# Data for crystals that contain aluminium: minimum direct gap and effective hole mass

The table lists the minimum direct gap and effective hole mass of 14 crystals that contain aluminium, calculated with PBE+D3(BJ) in SIESTA 5.4.2. Structures: relaxed with PBEsol prior to these calculations. The mean atomic mass is fixed by the formula and does not depend on the calculations.

| crystal | structure | mean atomic mass (u) | minimum direct gap (eV) | hole mass (mₑ) |
|---|---|---|---|---|
| Al2O3 | C2/m | 20 | 4.9 | 3.81 |
| Al4SnO8 | C2/m | 27 | 3.5 | 4.50 |
| Al3InO6 | R3 | 29 | 3.8 | 2.20 |
| AlB2AsP2 | I-4m2 | 31 | 0.7 | 0.29 |
| Al5As2P3 | Imm2 | 38 | 1.5 | 0.30 |
| GaAlP2 | Pmc2_1 | 40 | 1.6 | 0.35 |
| Al2GaIn2N5 | R3m | 42 | 0.9 | 0.47 |
| Al4Ga4AsP7 | P3m1 | 42 | 1.3 | 0.29 |
| Al2GaInS6 | Pm | 43 | 1.5 | 0.96 |
| AlGa2AsP2 | I-4m2 | 51 | 1.5 | 0.22 |
| Al4Sb2AsP | R3m | 57 | 0.6 | 0.25 |
| AlIn2AsP2 | I-4m2 | 66 | 1.1 | 0.18 |
| Al2GaInSe6 | Pm | 71 | 0.9 | 0.75 |
| Al2GaIn2As5 | R3m | 73 | 0.4 | 0.10 |

Crystals with a larger minimum direct gap tend to have a lower mean atomic mass. An exception is AlGa2AsP2: its minimum direct gap is larger than that of AlB2AsP2 (1.5 eV against 0.7 eV), yet its mean atomic mass is higher (51 u against 31 u). For the 3 members that contain oxygen, the mean minimum direct gap is 4.1 eV. For all other members it is 1.1 eV. The minimum direct gap is largest for Al2O3 and smallest for Al2GaIn2As5, at 4.9 eV and 0.4 eV respectively.